Calculated values of maximum atomic spin moment and maximum gap near the Fermi level for 9 point defects in crystals that contain gallium follow. Method: B3LYP. Program: VASP. Before these calculations, each structure was relaxed with r2SCAN.

| crystal | crystal structure | defect | max. spin moment of an atom (μB) | max. gap near the Fermi level (eV) |
|---|---|---|---|---|
| AlGaAsP | R3m | Fe-doped, cell of 28 atoms | 3.5 | 1.9 |
| Ga2CuAgSe4 | I-4 | Pd-doped, cell of 32 atoms | 0.6 | 1.3 |
| ScZnGaO4 | R3m | N-doped, cell of 28 atoms | 0.6 | 2.6 |
| AlGa3In2N6 | P3m1 | In vacancy (site 1 of 2), cell of 35 atoms | 0.5 | 1.1 |
| Al5GaAs2P4 | Cm | Ga-on-As antisite (next to 2 Al and 2 Ga), cell of 36 atoms | 0.3 | 0.8 |
| AlGaAg2S4 | I-4 | Ga vacancy, cell of 31 atoms | 0.3 | 2.0 |
| Sc3Ga2InN6 | P3m1 | Ga vacancy (site 1 of 2), cell of 47 atoms | 0.3 | 0.8 |
| GaInN2 | P3m1 | Hg-doped, cell of 36 atoms | 0.2 | 0.7 |
| AlGaO3 | R32 | 12.5% Zn | 0.1 | 5.0 |

Fe-doped AlGaAsP has the largest maximum atomic spin moment in the table (3.5 μB), AlGaO3 with 12.5% Zn the smallest maximum atomic spin moment (0.1 μB). The maximum gap near the Fermi level and the maximum atomic spin moment show no clear relation in this table.